Maximum zone-centre phonon frequency without LO shift, transverse speed of sound and Poisson's ratio for a set of crystals of three elements

For 12 crystals of three elements, the maximum zone-centre phonon frequency without LO shift, transverse speed of sound and Poisson's ratio were computed with PET-OMAD-S, using UPET. The results are given in the table.

| crystal | structure | max. phonon at Γ, no LO shift (cm⁻¹) | transverse speed of sound (km/s) | Poisson's ratio |
|---|---|---|---|---|
| Si3Ge3N8 | Cc | 971 | 4.966 | 0.271 |
| In5Sb4As | R3m | 204 | 1.911 | 0.293 |
| TaNbSb2 | Cm | 245 | 2.506 | 0.299 |
| Zn3SnTe4 | P4/mmm | 143 | 1.706 | 0.339 |
| TaCu3Se4 | P-43m | 271 | 1.815 | 0.248 |
| HfNb2N3 | P4/mmm | 628 | 3.773 | 0.274 |
| GeSn4Te5 | I4 | 116 | 1.755 | 0.273 |
| Ta3VN4 | P-6m2 | 621 | 3.948 | 0.230 |
| AlIn3Sb4 | I-42m | 294 | 2.018 | 0.282 |
| GaInS3 | R3c | 359 | 2.351 | 0.353 |
| TaSi3C4 | Cm | 1094 | 4.344 | 0.265 |
| BaAl2C2 | P-3m1 | 514 | 4.022 | 0.204 |

The maximum zone-centre phonon frequency without LO shift ranges from 116 cm⁻¹ for GeSn4Te5 to 1094 cm⁻¹ for TaSi3C4. Crystals with a higher transverse speed of sound mostly have a higher maximum zone-centre phonon frequency without LO shift as well, though this is a tendency and not a strict rule. Compare TaNbSb2 with AlIn3Sb4. Although TaNbSb2 has the higher transverse speed of sound (2.506 km/s versus 2.018 km/s), its maximum zone-centre phonon frequency without LO shift of 245 cm⁻¹ is lower than the 294 cm⁻¹ of AlIn3Sb4. The 3 crystals that contain nitrogen have a mean maximum zone-centre phonon frequency without LO shift of 740 cm⁻¹, compared with 360 cm⁻¹ for the others.